**Net spin moment per atom and density of states near the Fermi level of films that contain nickel**

The table lists net spin moment per atom and density of states near the Fermi level for 14 films that contain nickel, calculated with LDA in FLEUR. All crystals were first relaxed with PBEsol, and the calculations were then performed on the relaxed structures.

| crystal | crystal structure | film | net moment per atom (μB) | DOS within 0.2 eV of the Fermi level (states/eV per atom) |
|---|---|---|---|---|
| Fe3CoNi(001) | – | 13 Å, Co at the surface | 1.8 | 1.335 |
| Fe5Ni2(110) | – | 14 Å, Ni at the surface | 1.7 | 1.111 |
| Co5Ni(001) | P2/m | 12.0 Å | 1.4 | 1.169 |
| Co5Ni2(110) | – | 9 Å, Ni at the surface | 1.4 | 1.306 |
| Fe2Ni2Ru(110) | – | 8 Å, Ru at the surface | 1.3 | 1.304 |
| FeNi3(111) | Cu3Au type | 8.1 Å | 1.1 | 0.897 |
| Fe3Ni5Pt2(101) | – | 10 Å, Pt at the surface | 1.1 | 0.944 |
| Co2Ni3(0001) | – | 10 Å, Co at the surface | 1.0 | 1.406 |
| CoNi2(0001) | – | 12 Å, Ni at the surface | 1.0 | 1.335 |
| Co3Ni2Ru(110) | Pmmm | 8.1 Å | 0.9 | 1.555 |
| CoNiRu(0001) | – | 12 Å, Ru at the surface | 0.5 | 1.447 |
| NiPt(110) | P4/mmm | 5.7 Å | 0.4 | 1.904 |
| Ni2AuPt(110) | – | 8 Å, Au at the surface | 0.4 | 1.579 |
| NiPdPt3(100) | – | 8 Å, Ni at the surface | 0.2 | 1.875 |

In density of states near the Fermi level, the table spans from FeNi3(111), at 0.897 states/eV per atom, up to NiPt(110), at 1.904 states/eV per atom. There is a general tendency for a higher density of states near the Fermi level to go with a smaller net spin moment per atom. The comparison of Fe3CoNi(001) with FeNi3(111) runs against the tendency: the density of states near the Fermi level of Fe3CoNi(001) is higher (1.335 states/eV per atom against 0.897 states/eV per atom), whereas its net spin moment per atom is larger (1.8 μB against 1.1 μB). Likewise, Co5Ni2(110) has the higher density of states near the Fermi level when set against Fe3Ni5Pt2(101), at 1.306 states/eV per atom versus 0.944 states/eV per atom, while its net spin moment per atom, at 1.4 μB, is larger than the 1.1 μB of Fe3Ni5Pt2(101). The mean density of states near the Fermi level is 1.118 states/eV per atom for the 5 crystals that contain iron and 1.508 states/eV per atom for all other entries.